**Volume per atom, maximum zone-centre phonon frequency without LO shift and density for crystals that contain platinum**

The table below lists the volume per atom, maximum zone-centre phonon frequency without LO shift and density of 10 crystals that contain platinum, calculated with PET-OMat-S in UPET 0.3.1. The mean atomic mass is not a result of the calculations. It follows directly from the formula.

| crystal | mean atomic mass (u) | volume per atom (Å³) | max. phonon at Γ, no LO shift (cm⁻¹) | density (g/cm³) |
|---|---|---|---|---|
| PtIr2RuSi8 (Pmm2) | 75.44 | 15.698 | 375 | 8.0 |
| CoPtSi2 (P2_1) | 77.55 | 12.820 | 341 | 10.0 |
| CoPtSiGe (P4mm) | 88.68 | 13.897 | 370 | 10.6 |
| FeCoNiPt (Pmm2) | 92.14 | 12.401 | 234 | 12.3 |
| Pt4RuMoSi6 (Pm) | 95.49 | 14.818 | 420 | 10.7 |
| PdPtSi (Amm2) | 109.86 | 14.616 | 374 | 12.5 |
| MnPt (CsCl type) | 125.01 | 15.220 | 194 | 13.6 |
| Ga2In3Pt3 (Pmm2) | 133.64 | 20.492 | 232 | 10.8 |
| Ba2Pd5Pt5 (Cmmm) | 148.51 | 19.707 | 225 | 12.5 |
| Ag2PtIr (P4/mmm) | 150.76 | 16.291 | 174 | 15.4 |

The highest density in the table belongs to Ag2PtIr (15.4 g/cm³), and the lowest to PtIr2RuSi8 (8.0 g/cm³). As a rule, though not without exceptions, a higher mean atomic mass goes together with a higher density in this table. This does not hold for Ga2In3Pt3 and PdPtSi. Although the mean atomic mass of Ga2In3Pt3 is higher (133.64 u compared with 109.86 u), its density is lower (10.8 g/cm³ compared with 12.5 g/cm³). Although its atoms are heavier, Ga2In3Pt3 is the less dense of the two. The reason is its larger volume per atom, 20.492 Å³ compared with 14.616 Å³ for PdPtSi, since density is mean atomic mass over volume per atom. Calculations of this kind do not establish whether all of these crystals can actually be made, and some of them exist only on paper.